## Density and c-axis lattice thermal conductivity at 300 K: results for crystals that contain zinc

This table holds density and c-axis lattice thermal conductivity at 300 K for 12 crystals that contain zinc. The calculations used PET-OMAD-S+D3(BJ) as implemented in UPET.

<table>
<tr><th>crystal</th><th>density (g/cm³)</th><th>c-axis lattice thermal conductivity at 300 K (W/(m K))</th></tr>
<tr><td>Cu2ZnSnSe4 (I-42m)</td><td>6.0</td><td>6.4</td></tr>
<tr><td>ZnTe (wurtzite)</td><td>5.9</td><td>19.1</td></tr>
<tr><td>ZnO (wurtzite)</td><td>5.8</td><td>48.5</td></tr>
<tr><td>Zn2SiGeSb4 (I-4)</td><td>5.6</td><td>13.1</td></tr>
<tr><td>Zn5Te2Se2S (R3m)</td><td>5.5</td><td>6.8</td></tr>
<tr><td>CaZn2As2 (P-3m1)</td><td>5.5</td><td>4.1</td></tr>
<tr><td>Zn2SiGeAs4 (I-4)</td><td>5.2</td><td>16.6</td></tr>
<tr><td>MgZnTe2 (P6_3mc)</td><td>4.9</td><td>5.4</td></tr>
<tr><td>ZnCd2S3 (I-4m2)</td><td>4.8</td><td>7.5</td></tr>
<tr><td>Zn3SeS2 (P3m1)</td><td>4.8</td><td>16.7</td></tr>
<tr><td>MgZnSe2 (P6_3mc)</td><td>4.4</td><td>6.7</td></tr>
<tr><td>Zn2SiGeP4 (I-4)</td><td>4.0</td><td>34.1</td></tr>
</table>

Sorted by c-axis lattice thermal conductivity at 300 K, the crystals show no clear pattern in density.